# Grüneisen parameter and Debye temperature across crystals that contain selenium

Below are 18 crystals that contain selenium. The Grüneisen parameter and Debye temperature in the table come from PET-OMAD-S calculations run in UPET 0.3.1.

| crystal | Grüneisen parameter at 300 K | elastic Debye temperature (K) |
|---|---|---|
| PtBiSe (P2_13) | 1.609 | 203.2 |
| BPSe4 (I-4) | 0.320 | 230.5 |
| ZnHgSe2 (R3m) | 0.446 | 191.6 |
| Mg2TeSe (Cm) | 0.304 | 199.4 |
| MgZn2Se3 (P3m1) | 0.640 | 252.6 |
| Sr4SeS3 (Pm-3m) | 1.509 | 304.3 |
| Sc2SeS (P4/mmm) | 2.155 | 412.2 |
| MgZn2TeSe2 (P3m1) | 0.733 | 226.4 |
| In2HgSe4 (I-4) | 0.517 | 176.3 |
| NaLiSe (half-Heusler) | 1.135 | 237.3 |
| CdPbTeSe (R3m) | 3.327 | 180.4 |
| La3YSe4 (Pm-3m) | 2.052 | 192.0 |
| ZrSe (WC type) | 1.505 | 401.8 |
| ZnIn2Se4 (I-4) | 0.450 | 201.0 |
| K2Li2SeS (Imma) | 1.319 | 299.2 |
| PdAsSe (P2_13) | 1.284 | 272.5 |
| Na8Se3S (Pm-3m) | 1.483 | 275.2 |
| Ga2Se3 (R-3c) | 1.563 | 201.8 |

In this table the Grüneisen parameter and the Debye temperature show no clear relation. Compare ZrSe and Na8Se3S: almost equal in Grüneisen parameter (1.505 vs. 1.483), yet the Debye temperature differs clearly (401.8 K vs. 275.2 K).